## Computed elastic constant C11, formation energy, longitudinal speed of sound and electronic permittivity across crystals that contain carbon

Calculated with PBEsol in VASP, the elastic constant C11, formation energy, longitudinal speed of sound and electronic permittivity of 11 crystals that contain carbon are collected in the table below.

| crystal | C11 (GPa) | formation energy (eV/atom) | longitudinal speed of sound (km/s) | electronic relative permittivity |
|---|---|---|---|---|
| LiAlC (P6_3/mmc) | 277 | 0.0749 | 8.089 | 9.8 |
| Si4SnC5 (I-4) | 382 | −0.0363 | 9.839 | 7.8 |
| Si5SnC6 (P31m) | 448 | −0.0699 | 10.118 | 7.7 |
| Si7SnC8 (F-43m) | 356 | −0.0787 | 10.450 | 7.6 |
| Al2CS (I-42d) | 175 | −0.5726 | 8.765 | 6.7 |
| CuSeCN (R3m) | 53 | 0.2860 | 4.310 | 5.0 |
| CdCN2 (I-42d) | 51 | 0.0763 | 4.218 | 3.5 |
| CsCdCO3F (P-6m2) | 91 | −1.7260 | 4.164 | 3.1 |
| BaZnC2O6 (R-3m) | 186 | −1.9038 | 5.243 | 3.1 |
| CaCO3 (R-3c) | 157 | −2.3601 | 6.764 | 2.8 |
| K2SrC2O6 (R-3m) | 100 | −2.0804 | 5.027 | 2.5 |

Of all entries, Si5SnC6 reaches the highest elastic constant C11 (448 GPa) and CdCN2 the lowest (51 GPa). Crystals with a higher longitudinal speed of sound mostly have a higher elastic constant C11 as well. Si7SnC8 and Si4SnC5 run against this tendency: Si7SnC8 has the higher longitudinal speed of sound (10.450 km/s against 9.839 km/s), yet its elastic constant C11 is lower, 356 GPa against 382 GPa. Averaged over the 3 crystals that contain silicon, the elastic constant C11 is 395 GPa, against 136 GPa for the rest.